**Computed volume per atom, band gap and formation energy of crystals that contain tungsten**

For 13 crystals that contain tungsten, the table gives the volume per atom, band gap and formation energy, as calculated with HSE06 in VASP 6.6.1.

<table>
<tr><th>crystal</th><th>volume per atom (Å³)</th><th>band gap (eV)</th><th>formation energy (eV/atom)</th></tr>
<tr><td>PtW3 (Pm-3n)</td><td>15.555</td><td>0.0</td><td>0.0669</td></tr>
<tr><td>AlWO4 (C2/m)</td><td>9.870</td><td>2.4</td><td>-2.5440</td></tr>
<tr><td>Sc3Al3WO12 (R3)</td><td>10.434</td><td>5.0</td><td>-3.1083</td></tr>
<tr><td>Ag2WO4 (spinel)</td><td>15.007</td><td>3.3</td><td>-1.2672</td></tr>
<tr><td>Sc3Ga3WO12 (R3)</td><td>10.874</td><td>4.9</td><td>-2.6702</td></tr>
<tr><td>Sc3In3WO12 (R3)</td><td>11.859</td><td>4.5</td><td>-2.5898</td></tr>
<tr><td>WO3 (P4/nmm)</td><td>13.890</td><td>1.7</td><td>-2.1207</td></tr>
<tr><td>Ta3WC4 (Pm-3m)</td><td>10.794</td><td>0.0</td><td>-0.4565</td></tr>
<tr><td>W3MoO12 (I4mm)</td><td>13.916</td><td>1.5</td><td>-2.0613</td></tr>
<tr><td>Al3W (I4/mmm)</td><td>14.905</td><td>0.0</td><td>-0.1083</td></tr>
<tr><td>CaWS4 (I4_1/a)</td><td>24.601</td><td>1.7</td><td>-0.9126</td></tr>
<tr><td>CdWS4 (I4_1/a)</td><td>28.863</td><td>1.1</td><td>-0.4127</td></tr>
<tr><td>Ag4WMoO8 (F-43m)</td><td>14.884</td><td>3.5</td><td>-1.2420</td></tr>
</table>

In most cases, the crystal with the higher formation energy has the smaller band gap. This does not hold for Ag4WMoO8 and WO3. The formation energy of Ag4WMoO8, -1.2420 eV/atom, exceeds the -2.1207 eV/atom of WO3, but the band gap of Ag4WMoO8 is larger: 3.5 eV against 1.7 eV.